A table of densities of states near the Fermi level for crystals of space group I4/mmm

Using MS2 in VASP 6.6.1, we calculated the densities of states near the Fermi level of 9 crystals of space group I4/mmm, and the results are listed below. Structure relaxation was done separately, with r2SCAN, ahead of the calculations reported here. The column for mean atomic mass is taken from the formula of each crystal, not from the calculations.

```json
[
  {"crystal": "V2Se5", "mean atomic mass (u)": 70.96, "DOS within 0.2 eV of the Fermi level (states/eV per atom)": 0.71},
  {"crystal": "BaFe2As2", "mean atomic mass (u)": 79.77, "DOS within 0.2 eV of the Fermi level (states/eV per atom)": 0.67},
  {"crystal": "SrCo2As2", "mean atomic mass (u)": 71.07, "DOS within 0.2 eV of the Fermi level (states/eV per atom)": 0.53},
  {"crystal": "KCo2As2", "mean atomic mass (u)": 61.36, "DOS within 0.2 eV of the Fermi level (states/eV per atom)": 0.34},
  {"crystal": "RbCo2As2", "mean atomic mass (u)": 70.64, "DOS within 0.2 eV of the Fermi level (states/eV per atom)": 0.34},
  {"crystal": "CsCo2As2", "mean atomic mass (u)": 80.12, "DOS within 0.2 eV of the Fermi level (states/eV per atom)": 0.34},
  {"crystal": "BaIr2B2", "mean atomic mass (u)": 108.68, "DOS within 0.2 eV of the Fermi level (states/eV per atom)": 0.24},
  {"crystal": "La2CuO4", "mean atomic mass (u)": 57.91, "DOS within 0.2 eV of the Fermi level (states/eV per atom)": 0.11},
  {"crystal": "BaZn2As2", "mean atomic mass (u)": 83.59, "DOS within 0.2 eV of the Fermi level (states/eV per atom)": 0.04}
]
```

For these crystals, density of states near the Fermi level and mean atomic mass do not follow each other in any clear way. At the top end of the density of states near the Fermi level range sits V2Se5 with 0.71 states/eV per atom, and at the bottom end sits BaZn2As2 with 0.04 states/eV per atom.